This log entry collects the band gap and maximum atomic spin moment of 10 single layers that contain chlorine, calculated at the r2SCAN level in GPAW. The geometries used here come from an earlier relaxation with PBE.

| crystal | band gap (eV) | max. spin moment of an atom (μB) |
|---|---|---|
| TiCl3 | 0.000 | 0.786 |
| VAsCl | 0.000 | 1.061 |
| VCl3 | 0.000 | 1.904 |
| CrCl3 | 2.510 | 2.788 |
| Cr2ICl5 | 2.012 | 2.819 |
| CrI2Cl | 1.662 | 2.917 |
| Cr2I5Cl | 1.565 | 2.936 |
| FeCl2 | 0.000 | 3.530 |
| MnCl3 | 0.000 | 3.811 |
| FeCl3 | 1.366 | 3.962 |

The largest maximum atomic spin moment in the table belongs to FeCl3 (3.962 μB), the smallest maximum atomic spin moment to TiCl3 (0.786 μB). Across these crystals, band gap and maximum atomic spin moment do not follow each other in any evident way.